For 20 crystals of four elements, the effective hole mass and density were calculated with r2SCAN in the unnamed code. The results follow.

| crystal | hole mass (mₑ) | density (g/cm³) |
|---|---|---|
| AlGa5As2P4 (Cm) | 0.22 | 4.3 |
| CaZr2PbO6 (Cmmm) | 0.53 | 6.4 |
| Sc2TaNbO8 (I-4) | 1.81 | 6.2 |
| Al2Ga3InP6 (Cm) | 0.30 | 3.6 |
| MgPb2TeSe2 (Immm) | 0.20 | 7.1 |
| BaTiAl2O6 (P4/mmm) | 1.92 | 5.4 |
| V4Fe4Bi3Sb (P-43m) | 1.03 | 9.7 |
| SiGeSn2O8 (C2/m) | 1.45 | 6.3 |
| ZnCu2GeSe4 (I-4) | 0.15 | 5.5 |
| Zn2AlAgO4 (I-42m) | 2.22 | 5.6 |
| LaAl2FeO6 (I-42m) | 1.02 | 5.7 |
| Tl2BiSbTe4 (C2/m) | 0.14 | 7.4 |
| TiZnSeC (R3m) | 0.82 | 4.8 |
| V4Fe4Bi3As (P-43m) | 1.05 | 9.7 |
| GaB2SbP2 (P3m1) | 0.23 | 4.6 |
| Li2TaNbSe6 (R3) | 2.53 | 5.7 |
| Hf2GeSnO8 (Immm) | 1.69 | 8.0 |
| Sn2Pb2N3F3 (Pmmm) | 0.35 | 8.5 |
| Bi4I3BrO4 (Pm) | 0.90 | 7.4 |
| Y3Sc2InN6 (P3m1) | 0.45 | 5.8 |

Within this set, the effective hole mass does not follow the density in any recognizable way. Li2TaNbSe6 shows the largest effective hole mass of the set, 2.53 mₑ, and Tl2BiSbTe4 the smallest, 0.14 mₑ. Zn2AlAgO4 and LaAl2FeO6 have nearly the same density, 5.6 g/cm³ and 5.7 g/cm³, but clearly different effective hole masses, 2.22 mₑ and 1.02 mₑ. For the 3 entries that contain phosphorus, the mean effective hole mass comes to 0.25 mₑ. For the rest it is 1.07 mₑ.